**Calculated lattice parameter a, density of states near the Fermi level and density of crystals with the hcp structure**

The table lists the lattice parameter a, density of states near the Fermi level and density of 7 crystals with the hcp structure, as calculated with r2SCAN+D3(BJ) in GPAW 26.7.0.

\begin{tabular}{lrrr}
\hline
crystal & a (Å) & DOS within 0.2 eV of the Fermi level (states/eV per atom) & density (g/cm³) \\
\hline
Cd & 2.96 & 0.2 & 8.92 \\
Lu & 3.48 & 1.6 & 10.24 \\
Li & 3.03 & 0.4 & 0.57 \\
In & 3.34 & 0.4 & 7.40 \\
Be & 2.25 & 0.1 & 1.92 \\
Mg & 3.16 & 0.4 & 1.83 \\
Na & 3.68 & 0.4 & 1.05 \\
\hline
\end{tabular}

- Crystals with a larger lattice parameter a tend to have a higher density of states near the Fermi level as well.
- The tendency is not followed by Na and Lu. Although the lattice parameter a of Na is larger (3.68 Å against 3.48 Å), its density of states near the Fermi level is lower than that of Lu (0.4 states/eV per atom against 1.6 states/eV per atom).
- The lattice parameter a ranges from 2.25 Å for Be to 3.68 Å for Na.